## Minimum direct gap, ionisation energy and electron affinity of films with (110) faces that contain oxygen

This table holds minimum direct gap, ionisation energy and electron affinity of 13 films with (110) faces that contain oxygen. Each value is a PBE result from GPAW. Geometries were taken from PBEsol relaxations done before these calculations.

| crystal | crystal structure | film | minimum direct gap (eV) | ionisation energy (eV) | electron affinity (eV) |
|---|---|---|---|---|---|
| SiO2(110) | C222_1 | 4.3 Å | 6.0 | 8.05 | 2.096 |
| ZrSiO4(110) | I4_1/amd | 9.4 Å | 4.4 | 7.80 | 3.499 |
| HfTiO4(110) | Pmc2_1 | 7.1 Å | 3.4 | 7.51 | 4.069 |
| In2Ge2O7(110) | C2/m | 5.2 Å | 1.7 | 7.26 | 5.608 |
| Cd2As2O7(110) | C2/m | 10.9 Å | 2.1 | 7.09 | 5.199 |
| BeO(110) | P4_2/mnm | 4.9 Å | 5.5 | 6.97 | 1.478 |
| TiO2(110) | I4_1/amd | 6.7 Å | 2.2 | 6.50 | 4.252 |
| Ta2O5(110) | Cmmm | 11.1 Å | 2.9 | 6.50 | 4.066 |
| SnO2(110) | I4_1/amd | 4.3 Å | 1.5 | 6.12 | 4.713 |
| Li2GeO3(110) | Cmc2_1 | 9.5 Å | 3.6 | 5.97 | 2.403 |
| YNbO4(110) | C2/c | 9.5 Å | 3.5 | 5.29 | 1.859 |
| Si4SbN3O2(110) | – | 9 Å, Sb at the surface | 1.7 | 4.94 | 4.257 |
| Mg2ZnSnO4(110) | – | 8 Å, Sn at the surface | 2.6 | 4.48 | 2.573 |

Minimum direct gap and electron affinity tend to move in opposite directions. A larger minimum direct gap usually comes with a smaller electron affinity. The tendency does not always hold. For ZrSiO4(110), the minimum direct gap is larger than for YNbO4(110) (4.4 eV against 3.5 eV), and still its electron affinity is larger (3.499 eV against 1.859 eV).

The same break shows for HfTiO4(110) against Mg2ZnSnO4(110). With the larger minimum direct gap, 3.4 eV against 2.6 eV, HfTiO4(110) still has an electron affinity that is larger, 4.069 eV against 2.573 eV. 5.608 eV for In2Ge2O7(110) is the largest electron affinity listed. The smallest is 1.478 eV, for BeO(110).